**Computed density and minimum optical phonon frequency, crystals that contain germanium**

I used CP2K 2026.2 with rev-vdW-DF2 to calculate the density and minimum optical phonon frequency of the 10 crystals that contain germanium in this table.

| crystal | density (g/cm³) | min. optical phonon at Γ (cm⁻¹) |
|---|---|---|
| GeSnSe2S2 (P2/m) | 4.837 | 67 |
| GePbAs2 (R3m) | 5.613 | 34 |
| BaGe2 (CdI2 type) | 5.463 | 101 |
| GeSb2Se4 (R3m) | 5.643 | 41 |
| Ge3C (R3m) | 5.271 | 79 |
| AlGeTe3 (P-31m) | 5.218 | 52 |
| Si5GeC4 (I-4) | 3.549 | 223 |
| GePbP2 (I-42d) | 5.780 | 50 |
| HfTaGe2 (P4/mmm) | 11.004 | 36 |
| GePb4C3 (Amm2) | 8.366 | 37 |

On the whole, the minimum optical phonon frequency is lower where the density is higher. I note BaGe2 against GeSnSe2S2 as an exception: the density is 5.463 g/cm³ vs. 4.837 g/cm³, so the density of BaGe2 is higher, while its minimum optical phonon frequency, 101 cm⁻¹, is higher than the 67 cm⁻¹ I get for GeSnSe2S2. Of all entries, HfTaGe2 comes out with the highest density (11.004 g/cm³). The lowest density is that of Si5GeC4, at 3.549 g/cm³.